Crystals of three elements: mean nearest-neighbour distance, formation energy, minimum direct gap and density

For 7 crystals of three elements, this entry gives mean nearest-neighbour distance, formation energy, minimum direct gap and density as obtained from r2SCAN+rVV10 calculations in VASP.

| crystal | structure | mean nearest-neighbour distance (Å) | formation energy (eV/atom) | minimum direct gap (eV) | density (g/cm³) |
|---|---|---|---|---|---|
| GePbC2 | P-6m2 | 2.0255 | 1.59 | 0.395 | 7.1 |
| ZnCd3Te4 | P-43m | 2.7181 | -0.51 | 1.278 | 5.7 |
| AlB2N3 | P-3m1 | 1.5879 | -0.68 | 1.037 | 2.3 |
| Al4AsP3 | Amm2 | 2.3752 | -0.69 | 1.720 | 2.7 |
| Hg2WO4 | C2/c | 1.9357 | -1.51 | 2.072 | 9.6 |
| ZrGeO4 | I-4m2 | 1.9274 | -2.73 | 3.979 | 5.1 |
| Sc2SeO2 | I4/mmm | 2.2827 | -3.23 | 2.499 | 4.5 |

The density ranges from 2.3 g/cm³ for AlB2N3 to 9.6 g/cm³ for Hg2WO4. No clear relation between formation energy and density appears in this table.